This table records the elastic constant C13, elastic constant C33 and Young's modulus obtained for 11 crystals of three elements. All values were calculated with GFN1-xTB in tblite 0.8.0.

<table>
<tr><th>crystal</th><th>C13 (GPa)</th><th>C33 (GPa)</th><th>Young's modulus (GPa)</th></tr>
<tr><td>Ag3IBr2 (P-3m1)</td><td>50</td><td>61</td><td>32.18</td></tr>
<tr><td>In5SbP4 (I-4)</td><td>54</td><td>83</td><td>55.15</td></tr>
<tr><td>In6AsP5 (P-4m2)</td><td>55</td><td>86</td><td>61.43</td></tr>
<tr><td>In3TlAs4 (P3m1)</td><td>33</td><td>88</td><td>43.13</td></tr>
<tr><td>Al2In3P5 (R3m)</td><td>43</td><td>118</td><td>74.10</td></tr>
<tr><td>Si6Ge9Sn (P3m1)</td><td>41</td><td>140</td><td>82.33</td></tr>
<tr><td>TiSi4C5 (R3m)</td><td>96</td><td>354</td><td>251.07</td></tr>
<tr><td>Si5PbC6 (P3m1)</td><td>78</td><td>401</td><td>289.43</td></tr>
<tr><td>Ti5C2N3 (R-3m)</td><td>165</td><td>410</td><td>299.10</td></tr>
<tr><td>Si5SnC6 (P3m1)</td><td>82</td><td>425</td><td>309.11</td></tr>
<tr><td>GeSnC14 (P-42m)</td><td>252</td><td>614</td><td>566.53</td></tr>
</table>

As a tendency, the elastic constant C33 was higher for crystals with a higher Young's modulus. In5SbP4 and In3TlAs4 did not follow this tendency. In5SbP4 had the higher Young's modulus of the two (55.15 GPa against 43.13 GPa), but its elastic constant C33 of 83 GPa was lower than the 88 GPa of In3TlAs4.